We ran G0W0@PBEsol calculations in VASP on 10 crystals of space group R-3m and collected their minimum direct gaps in the table below. The crystal structures were relaxed beforehand with r2SCAN, not with the method used for these values. We list the mean atomic mass for reference only, since it comes from the formula and not from the calculations.

| crystal | minimum direct gap (eV) | mean atomic mass (u) |
|---|---|---|
| InTlS2 | 1.7 | 95.83 |
| BAs | 2.7 | 42.87 |
| NaN3 | 7.8 | 16.25 |
| CaCN2 | 6.1 | 20.03 |
| NaCoO2 | 1.8 | 28.48 |
| LiCoO2 | 1.8 | 24.47 |
| TlBiS2 | 0.8 | 119.37 |
| MgCN2 | 6.6 | 16.08 |
| YTlS2 | 3.4 | 89.35 |
| BP | 3.1 | 20.89 |

No crystal in the table has a minimum direct gap above that of NaN3 (7.8 eV) or below that of TlBiS2 (0.8 eV). The minimum direct gap and the mean atomic mass mostly move in opposite directions here, with a few crystals out of step. Take YTlS2 (minimum direct gap 3.4 eV, mean atomic mass 89.35 u) and LiCoO2 (minimum direct gap 1.8 eV, mean atomic mass 24.47 u). The first has the larger minimum direct gap, but its mean atomic mass is higher, which goes against the trend. The 3 crystals that contain nitrogen have a mean minimum direct gap of 6.8 eV. The others average 2.2 eV.